Crystals of four elements: band gaps

This brief covers 6 crystals of four elements. The band gaps in the table come from my optB88-vdW calculations in VASP 6.6.1. Structures had been relaxed with r2SCAN prior to these runs. Mean atomic masses come from the chemical formulas and are not part of the computed results.

| crystal | structure | mean atomic mass (u) | band gap (eV) |
|---|---|---|---|
| TiCrAlC | P-3m1 | 34.7 | 0.0 |
| K2HBrO | P2_1/m | 35.0 | 3.6 |
| CuAgSb2O4 | Pmn2_1 | 59.9 | 0.2 |
| ZrHfIn2N4 | Imma | 69.4 | 0.0 |
| Zn4TeSe2S | P3m1 | 72.4 | 0.3 |
| Sn2Sb2Te3S2 | Cm | 103.1 | 0.2 |

The mean atomic mass does not follow the band gap in any clear way here.